## Table of distance to the site's neighbours and change in volume per atom for point defects in crystals that contain sulfur

Calculated distance to the site's neighbours and change in volume per atom of 16 point defects in crystals that contain sulfur (PBE+D3(BJ), VASP).

| crystal | crystal structure | defect | mean distance to neighbours (Å) | change in volume (%) |
|---|---|---|---|---|
| PtSnSe2S2 | P2/m | Rh-doped, cell of 24 atoms | 2.455 | -2.776 |
| TaMoS4 | P-6m2 | 6.25% Cl, −1% biaxial strain in the (0001) plane | 2.529 | 0.562 |
| ZnCdSeS | R3m | 25% P | 2.368 | -0.673 |
| ReWMo2S8 | Imm2 | 6.25% N | 2.036 | -1.342 |
| GeSn4Se5S5 | P3m1 | 8.33% Bi | 2.835 | 0.702 |
| Sn2TeS3 | P3m1 | Sb-doped, cell of 24 atoms | 2.852 | 1.790 |
| NbSnS4 | P-3m1 | 25% Sb | 2.928 | 7.839 |
| MoSeS | R3m | 8.33% Sb | 2.739 | -0.073 |
| NbWS4 | P-3m1 | 25% In | 2.580 | 2.829 |
| WMoSe3S | P3m1 | N-doped, cell of 24 atoms | 2.004 | -1.206 |
| MoS2 | P6_3/mmc | 25% P | 2.433 | -2.202 |
| HfSn3S8 | P2/m | 12.5% As | 2.785 | 0.862 |
| Mo4Se5S3 | Cm | 20% P | 2.394 | -2.615 |
| TaS2 | P6_3/mmc | N-doped, cell of 24 atoms | 2.031 | -1.062 |
| MoSnS4 | P-6m2 | 25% In | 2.573 | 0.035 |
| PtSn2Se2S4 | P3m1 | 25% Sb | 2.616 | -0.289 |

In most cases a crystal with a larger distance to the site's neighbours also has a larger change in volume per atom. Compared with N-doped TaS2, Rh-doped PtSnSe2S2 has the larger distance to the site's neighbours (2.455 Å against 2.031 Å), yet its change in volume per atom of -2.776 % is smaller than the -1.062 % of N-doped TaS2.